This table gives calculated change in volume per atom and distance to the site's neighbours for 17 aluminium-doped crystals. The calculations used PBEsol and were run in VASP.

```
crystal    crystal structure                                                             defect  change in volume (%)  mean distance to neighbours (Å)
Zr2SiGeO8              P-4m2                                         Al-doped, cell of 24 atoms                  -5.0                           1.7360
SiSnC                   P3m1                                         Al-doped, cell of 24 atoms                  -2.6                           2.0760
CsRbSnI6               F-43m                                         Al-doped, cell of 36 atoms                  -1.5                           2.7454
HfSiSn2O8               Cmm2                                         Al-doped, cell of 48 atoms                  -1.5                           1.9717
Ag3Hg             Cu3Au type                                         Al-doped, cell of 32 atoms                  -0.9                           2.8569
Hg2SeS                  P3m1                                         Al-doped, cell of 36 atoms                  -0.8                           2.3107
PbS                rock salt                                         Al-doped, cell of 32 atoms                  -0.7                           2.7375
PbS2                    Ibam  Al-doped, +1% biaxial strain in the (100) plane, cell of 24 atoms                  -0.6                           2.8041
Mg3Ni3As4              P-43m                                         Al-doped, cell of 30 atoms                  -0.6                           2.6866
Hg2TeSe                 P3m1                                         Al-doped, cell of 36 atoms                  -0.3                           2.5152
Ru2SiGe               P4/mmm                                         Al-doped, cell of 32 atoms                  -0.3                           2.5968
CdPbSe2               P6_3mc                                         Al-doped, cell of 32 atoms                  -0.1                           2.4233
Si5Ge3                  P3m1                                         Al-doped, cell of 32 atoms                   0.3                           2.4252
Si3SnO8                 Pmmm                                         Al-doped, cell of 36 atoms                   1.1                           1.8926
Mg2ZnO3                P-3m1                                         Al-doped, cell of 24 atoms                   1.2                           2.0005
SiGe2SnO8                 C2                                         Al-doped, cell of 24 atoms                   2.3                           1.7514
Be4NiSi                F-43m                                         Al-doped, cell of 24 atoms                   5.6                           2.2667
```

The largest change in volume per atom belongs to Al-doped Be4NiSi (5.6 %), the smallest to Al-doped Zr2SiGeO8 (-5.0 %). A trend linking the distance to the site's neighbours to the change in volume per atom cannot be discerned among these values. The change in volume per atom of Al-doped Hg2SeS is -0.8 %, that of Al-doped Be4NiSi is 5.6 %, even though their distance to the site's neighbours is nearly identical (2.3107 Å and 2.2667 Å).